We computed degree of spin polarisation near the Fermi level, density of states near the Fermi level and maximum atomic spin moment with LDA in FLEUR for 9 crystals of space group C2/m, and the table gives the results. The geometries come from an earlier relaxation with PBE. The mean atomic mass column is not a result of the calculations but follows from the formula.

```
crystal	degree of spin polarisation (%)	mean atomic mass (u)	DOS within 0.2 eV of the Fermi level (states/eV per atom)	max. spin moment of an atom (μB)
Ni2Pt	65.51	104	1.7	0.716
Co2Ru	9.74	73	1.6	1.127
Co2Rh	25.47	74	1.6	1.754
Co2Ir	15.47	103	1.5	1.506
MnCoNi6	47.85	58	1.5	2.949
FeCo3	46.92	58	1.1	2.425
FeCo	63.60	57	1.1	2.544
FeNi	53.27	57	1.0	2.492
Fe2Pt	43.72	102	1.0	2.687
```

Looking at the maximum atomic spin moment, MnCoNi6 sits at the top with 2.949 μB, while Ni2Pt is at the bottom with 0.716 μB. There is a clear tendency in the table for a higher density of states near the Fermi level to come with a smaller maximum atomic spin moment. The tendency does not hold for MnCoNi6 and FeNi. The density of states near the Fermi level is 1.5 states/eV per atom for MnCoNi6 and 1.0 states/eV per atom for FeNi, while the maximum atomic spin moment is 2.949 μB and 2.492 μB respectively, so the maximum atomic spin moment of MnCoNi6 is larger. If we split the table, the 4 crystals that contain iron average 2.537 μB in maximum atomic spin moment, the remaining ones 1.610 μB.